For 6 point defects in crystals that contain tin, the table gives the maximum shift of a host atom and outward shift of the neighbours, all calculated in the unnamed code at the PBE level.

| crystal | crystal structure | defect | max. shift of a host atom (Å) | mean outward shift of neighbours (Å) |
|---|---|---|---|---|
| SnS2 | I-42d | S vacancy, cell of 29 atoms | 0.565 | -0.33 |
| Si2SnC | R3m | C-on-Si antisite (next to 3 Si and 1 Sn), cell of 28 atoms | 0.297 | -0.28 |
| MgRuSn4 | I4/mcm | Mg vacancy, cell of 23 atoms | 0.114 | -0.07 |
| Cu2ZnSnS4 | I-42m | Zn-on-Sn antisite, cell of 32 atoms | 0.111 | -0.11 |
| Cu2HgSnSe4 | I-42m | Se-on-Sn antisite, cell of 32 atoms | 0.105 | 0.03 |
| ZnSnP2 | P-4m2 | Sn vacancy, cell of 31 atoms | 0.064 | -0.06 |

On the whole, a larger outward shift of the neighbours goes along with a smaller maximum shift of a host atom in this table. The Mg vacancy in MgRuSn4 doesn't follow this tendency: its outward shift of the neighbours is larger than that of the Zn-on-Sn antisite in Cu2ZnSnS4 (-0.07 Å against -0.11 Å), yet its maximum shift of a host atom is larger (0.114 Å against 0.111 Å). Among these, the S vacancy in SnS2 has the largest maximum shift of a host atom (0.565 Å) and the Sn vacancy in ZnSnP2 has the smallest maximum shift of a host atom (0.064 Å).